This section reports calculated values of the minimum optical phonon frequency and minimum direct gap for 16 crystals of space group I-4 that contain phosphorus. All calculations were carried out in the unnamed plane-wave code at the r2SCAN level.

| crystal | min. optical phonon at Γ (cm⁻¹) | minimum direct gap (eV) |
|---|---|---|
| Zn2GaPN4 | 174 | 3.388 |
| Al5AsP4 | 149 | 2.308 |
| Al4GaP5 | 143 | 2.402 |
| Ga5AsP4 | 111 | 2.073 |
| Zn2SiGeP4 | 106 | 1.659 |
| Mg2VGaP4 | 96 | 0.731 |
| MgCdSi2P4 | 92 | 1.726 |
| Li2CuPS4 | 90 | 2.393 |
| InPS4 | 84 | 2.925 |
| MgCdGe2P4 | 83 | 1.800 |
| MgCdSn2P4 | 73 | 1.319 |
| In5AsP4 | 71 | 0.835 |
| CaCdSn2P4 | 63 | 1.124 |
| SrCdSn2P4 | 54 | 0.634 |
| CuAg2PS4 | 17 | 1.610 |
| CuAu2PS4 | -32 | 0.750 |

As a rule, though not without exceptions, a higher minimum optical phonon frequency is accompanied by a larger minimum direct gap. Against this tendency, Mg2VGaP4 has a higher minimum optical phonon frequency than CuAg2PS4 (96 cm⁻¹ and 17 cm⁻¹) but a smaller minimum direct gap (0.731 eV and 1.610 eV). Descending one group of the periodic table in the series MgCdSi2P4 92 cm⁻¹, MgCdGe2P4 83 cm⁻¹, MgCdSn2P4 73 cm⁻¹, the minimum optical phonon frequency decreases at every step. Negative entries in the phonon frequency table represent imaginary frequencies. Their presence shows that the structure, as given, is not stable.